Films that contain platinum: density of states near the Fermi level and work function

Listed are 8 films that contain platinum with their density of states near the Fermi level and work function, all computed at the PBE level in CP2K. Before these calculations, each structure was relaxed with PBEsol.

<table>
<tr><th>crystal</th><th>crystal structure</th><th>film</th><th>DOS within 0.2 eV of the Fermi level (states/eV per atom)</th><th>work function (eV)</th></tr>
<tr><td>CoPtO2(11-20)</td><td>R-3m</td><td>4.2 Å</td><td>0.85</td><td>4.63</td></tr>
<tr><td>Hf2PtSi3(100)</td><td>–</td><td>10 Å, Pt at the surface</td><td>0.45</td><td>4.84</td></tr>
<tr><td>PdPtSi(010)</td><td>C2/m</td><td>3.9 Å</td><td>0.48</td><td>5.15</td></tr>
<tr><td>PtTeSe(10-10)</td><td>P-3m1</td><td>17.0 Å</td><td>0.42</td><td>5.07</td></tr>
<tr><td>PtSn4(001)</td><td>Ccce</td><td>12.8 Å</td><td>0.47</td><td>4.24</td></tr>
<tr><td>PtRu3(100)</td><td>Imm2</td><td>4.1 Å</td><td>1.58</td><td>4.64</td></tr>
<tr><td>Al4Pt(110)</td><td>I4/m</td><td>13.1 Å</td><td>0.39</td><td>4.35</td></tr>
<tr><td>Pt3Ge(010)</td><td>C2/m</td><td>11.7 Å</td><td>0.62</td><td>5.26</td></tr>
</table>

The work function ranges from 4.24 eV for PtSn4(001) to 5.26 eV for Pt3Ge(010). No clear link between density of states near the Fermi level and work function appears here.